Calculated elastic constant C12 and elastic constant C33 for crystals of two elements

Here I have collected elastic constant C12 and elastic constant C33 for 16 crystals of two elements. All values were calculated with MACE-MPA-0, using MACE.

| crystal | structure | C12 (GPa) | C33 (GPa) |
|---|---|---|---|
| MoC | WC type | 225.68 | 758.3 |
| NiRu | P4/mmm | 189.42 | 333.3 |
| HfO2 | rutile | 176.97 | 455.3 |
| Al2Mo | P6/mmm | 157.96 | 369.6 |
| TaCu | R-3m | 135.97 | 251.1 |
| Hf8O13 | R-3 | 123.90 | 185.0 |
| FePd4 | R-3m | 114.27 | 275.4 |
| Fe4Co3 | R-3m | 107.59 | 252.3 |
| WAs2 | I4/mmm | 103.80 | 135.7 |
| Si3C | R-3m | 91.61 | 158.0 |
| Al5Ni | R-3c | 83.75 | 110.7 |
| Ge7Sn | P3m1 | 45.84 | 135.7 |
| YGa2 | P6/mmm | 39.59 | 80.3 |
| Mg3Sn | P6_3/mmc | 33.69 | 62.9 |
| LaIn6 | P4/nbm | 31.34 | 81.1 |
| Si9C | I-4m2 | 30.70 | 145.6 |

In most pairs of crystals, the one with the higher elastic constant C12 also has the higher elastic constant C33. Al5Ni and Si9C go against this tendency. Al5Ni has the higher elastic constant C12 (83.75 GPa against 30.70 GPa), yet its elastic constant C33 is lower (110.7 GPa against 145.6 GPa). MoC has the highest elastic constant C12 here, at 225.68 GPa, and Si9C the lowest, at 30.70 GPa.